**Computed minimum direct gap, effective electron mass and mean nearest-neighbour distance of crystals that contain zirconium**

We look at 9 crystals that contain zirconium in this table. The minimum direct gap, effective electron mass and mean nearest-neighbour distance were calculated with TPSS, using VASP. Mean atomic mass comes straight from the chemical formula, not from the calculations.

| crystal | minimum direct gap (eV) | electron mass (mₑ) | mean atomic mass (u) | mean nearest-neighbour distance (Å) |
|---|---|---|---|---|
| ZrGeO4 (P-4m2) | 1.02 | 0.241 | 37.98 | 1.97 |
| Zr2HfTiO8 (P1) | 2.92 | 2.679 | 44.73 | 2.03 |
| BaSrZrTiO6 (Pmm2) | 2.54 | 0.649 | 46.00 | 2.13 |
| MgZrO3 (cubic perovskite) | 1.18 | 0.245 | 32.71 | 2.22 |
| Sr3Zr2SnO9 (P4/mmm) | 3.32 | 0.422 | 47.20 | 2.23 |
| Ca2ZrPbO6 (P4/mmm) | 1.52 | 0.231 | 47.46 | 2.25 |
| PbZrO3 (cubic perovskite) | 2.43 | 0.268 | 69.28 | 2.25 |
| BaSrZr2O6 (Fm-3m) | 3.36 | 0.498 | 50.34 | 2.27 |
| BaZrO3 (cubic perovskite) | 3.53 | 0.497 | 55.31 | 2.28 |

Of all crystals here, BaZrO3 has the largest mean nearest-neighbour distance: 2.28 Å. ZrGeO4 has the smallest mean nearest-neighbour distance: 1.97 Å. In most cases a higher mean atomic mass goes with a larger mean nearest-neighbour distance. The tendency does not always hold. For Zr2HfTiO8 the mean atomic mass is 44.73 u, for MgZrO3 it is 32.71 u. The mean nearest-neighbour distance of Zr2HfTiO8 is 2.03 Å, which is smaller than the 2.22 Å of MgZrO3.